## Crystals of space group R3 compared by volume per atom, density and formation energy

For 12 crystals of space group R3, the volume per atom, density and formation energy were computed at the PBEsol level with GPAW. The table gives the results. Unlike the other columns, the mean atomic mass comes from the formula and not from the calculations.

| crystal | volume per atom (Å³) | density (g/cm³) | mean atomic mass (u) | formation energy (eV/atom) |
|---|---|---|---|---|
| YScO3 | 13.364 | 4.5 | 36 | -3.546 |
| Mg2SiSnO6 | 10.038 | 4.8 | 29 | -2.453 |
| CdCoSn2O6 | 12.005 | 7.0 | 50 | -1.347 |
| Cd2GePbO6 | 12.059 | 8.3 | 60 | -1.214 |
| Ru2BiAsO6 | 11.534 | 8.4 | 58 | -0.896 |
| Li2TaNbSe6 | 21.460 | 5.9 | 76 | -0.765 |
| Co3RuSi4 | 11.312 | 7.2 | 49 | -0.665 |
| RuMo3Ge4 | 14.834 | 9.5 | 85 | -0.211 |
| AgAu3Sn4 | 21.353 | 11.4 | 147 | -0.126 |
| InAu4Bi | 20.342 | 15.1 | 185 | -0.078 |
| MnGa3Co3Pb | 13.859 | 9.7 | 81 | -0.004 |
| Si6GeC5 | 11.867 | 3.5 | 25 | 0.048 |

Li2TaNbSe6 reaches the largest volume per atom in the table (21.460 Å³), while Mg2SiSnO6 has the smallest (10.038 Å³). In most pairs of crystals, the one with the higher mean atomic mass also has the larger volume per atom. Compare Ru2BiAsO6 and YScO3: the mean atomic mass is 58 u for Ru2BiAsO6 and 36 u for YScO3, while the volume per atom is 11.534 Å³ and 13.364 Å³. Against the tendency, the volume per atom of Ru2BiAsO6 is smaller. Co3RuSi4 and Si6GeC5 do not follow the tendency either. Co3RuSi4 reaches the higher mean atomic mass of the two (49 u against 25 u), yet its volume per atom (11.312 Å³) is smaller than that of Si6GeC5 (11.867 Å³). Among the 5 crystals that contain oxygen, the volume per atom averages 11.800 Å³. Outside this group the average is 16.432 Å³.